Elastic constant C13 and lattice parameter c of crystals of space group I4_1md

The following table gives the elastic constant C13 and lattice parameter c of 10 crystals of space group I4_1md, as calculated with r2SCAN in GPAW.

| crystal | C13 (GPa) | c (Å) |
|---|---|---|
| WP | 173.9 | 11.19 |
| TaS | 145.0 | 11.20 |
| TaP | 135.2 | 11.42 |
| NbP | 126.6 | 11.46 |
| TaAs | 126.6 | 11.74 |
| NbS | 124.2 | 11.31 |
| NbAs | 115.8 | 11.76 |
| LaAlGe | 49.7 | 14.78 |
| Ga2TeS2 | 15.2 | 10.25 |
| Ga2TeSe2 | 11.8 | 10.82 |

The lattice parameter c did not follow the elastic constant C13 in any recognizable way among these crystals. A mean elastic constant C13 of 145.2 GPa was found for the 3 crystals that contain phosphorus, and one of 84.0 GPa for the rest.